### Band gap, mean nearest-neighbour distance and density of crystals that contain oxygen

In this section I turn to 11 crystals that contain oxygen. Their band gap, mean nearest-neighbour distance and density, as listed below, come from calculations with AM05 that I carried out in VASP 6.6.1. The mean atomic mass in the table is not a result of the calculations. It follows directly from the chemical formula.

| crystal | band gap (eV) | mean nearest-neighbour distance (Å) | density (g/cm³) | mean atomic mass (u) |
|---|---|---|---|---|
| GeO2 (P4_12_12) | 3.5 | 1.7480 | 3.7 | 34.88 |
| YScV2O8 (I-4) | 2.4 | 1.8224 | 4.5 | 30.31 |
| Li4ZrPbO6 (C2) | 2.6 | 2.0829 | 5.6 | 35.18 |
| CrReO4 (P-43m) | 0.0 | 1.8174 | 6.1 | 50.37 |
| CoNiO2 (R-3m) | 0.0 | 1.8187 | 6.7 | 37.41 |
| ZnO (rock salt) | 0.9 | 2.1380 | 6.9 | 40.69 |
| LiTaO3 (R-3c) | 3.2 | 1.9836 | 7.3 | 47.18 |
| ScBiO3 (R3c) | 3.2 | 2.1030 | 7.4 | 60.39 |
| ZrAl2PbO6 (P4/mmm) | 1.8 | 1.9837 | 7.4 | 44.84 |
| SrHf2PbO6 (P4/mmm) | 3.4 | 2.2191 | 9.0 | 74.78 |
| GaPb2SbO6 (P4/mmm) | 0.7 | 2.1095 | 9.3 | 70.19 |

With a mean nearest-neighbour distance of 1.8224 Å, YScV2O8 is very close to CrReO4 at 1.8174 Å. The band gap, on the other hand, is 2.4 eV for YScV2O8 and 0.0 eV for CrReO4. Between mean nearest-neighbour distance and band gap the table shows no evident connection.